The table below lists the distance to the site's neighbours and change in volume per atom of 16 point defects in crystals that contain tin, all calculated with SevenNet-l3i5+D3(BJ) in SevenNet.

```
crystal     crystal structure                      defect  mean distance to neighbours (Å)  change in volume (%)
Sn2Se3S                  P3m1  Sb-doped, cell of 24 atoms                           2.7333                  -0.4
Si7SnC8                    Cm                    14.3% Bi                           2.2256                   8.7
Si3SnO8                  Cmmm                     12.5% N                           1.8620                   2.4
ZrSnS4                  P-3m1  Se-doped, cell of 36 atoms                           2.6991                   0.7
Sn2SeS3                  P3m1   F-doped, cell of 36 atoms                           2.4317                   0.1
ZrSn3S8                  C2/m                    12.5% Sb                           2.8624                   7.8
CdSnP2                  I-42d  Ga-doped, cell of 32 atoms                           2.4098                  -1.2
Si5SnC6                    Cm  Sb-doped, cell of 48 atoms                           2.0724                   0.0
ZnSn3O4                  Pmm2   F-doped, cell of 32 atoms                           2.1277                   0.1
Sn4Se3S5                   Pm   I-doped, cell of 24 atoms                           3.0436                   3.3
SnPbI4                   R-3m  Al-doped, cell of 24 atoms                           2.8206                  -2.6
TiSnSe4                  P3m1  Sb-doped, cell of 24 atoms                           2.8665                  -0.3
SnSe2               CdI2 type  Al-doped, cell of 27 atoms                           2.5920                  -2.2
GaCo3SnS2                R-3m  Al-doped, cell of 28 atoms                           2.6115                  -0.4
Zr2Sn2SeS7               P3m1  Al-doped, cell of 36 atoms                           2.4471                  -1.9
HfSnSe4                 P-3m1   V-doped, cell of 24 atoms                           2.5334                  -3.4
```

In this table the change in volume per atom and the distance to the site's neighbours are not related in any clear way. The 3 crystals that contain silicon have a mean distance to the site's neighbours of 2.0533 Å, the others one of 2.6291 Å.